Below are 7 films that contain ruthenium. Their net spin moment per atom, mean nearest-neighbour distance and surface energy come from calculations with PBE, run in the unnamed code.

```
crystal         crystal structure    film  net moment per atom (μB)  mean nearest-neighbour distance (Å)  surface energy (J/m²)
TiRuO4(010)                  Cmmm  10.0 Å                     0.248                                 1.92                    0.6
LiLa2RuO6(010)             P2_1/c   5.8 Å                     0.300                                 1.99                    1.0
SrRuO3(001)                  Pnma   5.6 Å                     0.392                                 2.03                    1.0
Sr2HfRuO6(100)               I4/m   8.5 Å                     0.200                                 2.07                    1.2
GdPdRuSi2(100)              I-4m2   4.1 Å                     1.398                                 2.44                    1.7
Fe2NiRu(110)               P4/mmm   4.2 Å                     1.912                                 2.45                    2.0
Mn2Ru3(001)                  Immm   6.6 Å                     0.672                                 2.54                    2.7
```

Most crystals with a higher surface energy also have a larger mean nearest-neighbour distance. This is a tendency, not a strict rule. It helps to look at a subset. Among the crystals, 4 contain oxygen. Their mean surface energy is 0.9 J/m², against 2.1 J/m² for the remaining ones.